**Point defects in crystals that contain silicon: computed change in volume per atom, maximum gap near the Fermi level and distance to the site's neighbours**

Listed below are the change in volume per atom, maximum gap near the Fermi level and distance to the site's neighbours of 10 point defects in crystals that contain silicon. The values were calculated with CP2K at the LDA level.

```
crystal  crystal structure                                                               defect  change in volume (%)  max. gap near the Fermi level (eV)  mean distance to neighbours (Å)
SiH                  P-3m1                                           Sb-doped, cell of 36 atoms                 1.864                                1.61                            1.698
SiGe2                I-4m2                                           Sb-doped, cell of 30 atoms                 1.527                                0.51                            2.599
Si7SnC8                R3m                                                             4.76% Ga                 0.732                                0.46                            1.991
SiC               wurtzite  B-doped, +1.5% biaxial strain in the (0001) plane, cell of 36 atoms                 0.641                                2.15                            1.950
SiGe6                   Cm                                           Al-doped, cell of 28 atoms                 0.467                                0.23                            2.430
Si3Ge5                P3m1                                           Al-doped, cell of 32 atoms                 0.388                                0.25                            2.401
Si7Ge                 Amm2                                           As-doped, cell of 32 atoms                -0.254                                0.32                            2.406
Si3Ge2                  Cm                                            P-doped, cell of 30 atoms                -0.733                                0.40                            2.343
CdSiP2               I-42d                                           Ni-doped, cell of 32 atoms                -0.924                                0.68                            2.143
SiGe3                  R3m                                            P-doped, cell of 28 atoms                -0.978                                0.37                            2.352
```

In most cases, the distance to the site's neighbours is smaller where the maximum gap near the Fermi level is larger. An exception is provided by Sb-doped SiGe2 and Al-doped Si3Ge5: Sb-doped SiGe2 has the larger maximum gap near the Fermi level (0.51 eV against 0.25 eV), yet its distance to the site's neighbours is larger (2.599 Å against 2.401 Å). Averaged over the 6 crystals that contain germanium, the distance to the site's neighbours amounts to 2.422 Å. The average over the rest of the table is 1.946 Å. The upper end of the distance to the site's neighbours range is occupied by Sb-doped SiGe2 (2.599 Å) and the lower end by Sb-doped SiH (1.698 Å).